This table gives calculated mean nearest-neighbour distance and minimum direct gap for 8 crystals that contain carbon. All values come from PBEsol calculations that we run in VASP 6.6.1.

| crystal | mean nearest-neighbour distance (Å) | minimum direct gap (eV) |
|---|---|---|
| Na2CO3 (C2/m) | 1.6733 | 4.0 |
| SnH5CN2Cl3 (Amm2) | 1.5453 | 1.5 |
| Sn2CO6 (C222) | 1.6303 | 1.7 |
| Al3Ga5C6 (Pm) | 1.9848 | 1.0 |
| Rb2PtC2 (P-3m1) | 2.1556 | 1.0 |
| Sb6C5O5 (Cm) | 1.9960 | 0.4 |
| KCNO (R3m) | 1.5986 | 4.7 |
| HfSi6C7 (R3m) | 1.9071 | 1.2 |

The mean nearest-neighbour distance ranges from 1.5453 Å for SnH5CN2Cl3 up to 2.1556 Å for Rb2PtC2. Crystals with a larger minimum direct gap tend to have a smaller mean nearest-neighbour distance. The trend breaks for Na2CO3 and SnH5CN2Cl3. Although the minimum direct gap of Na2CO3 is larger (4.0 eV, compared with 1.5 eV for SnH5CN2Cl3), the mean nearest-neighbour distance of Na2CO3 is larger (1.6733 Å, compared with 1.5453 Å).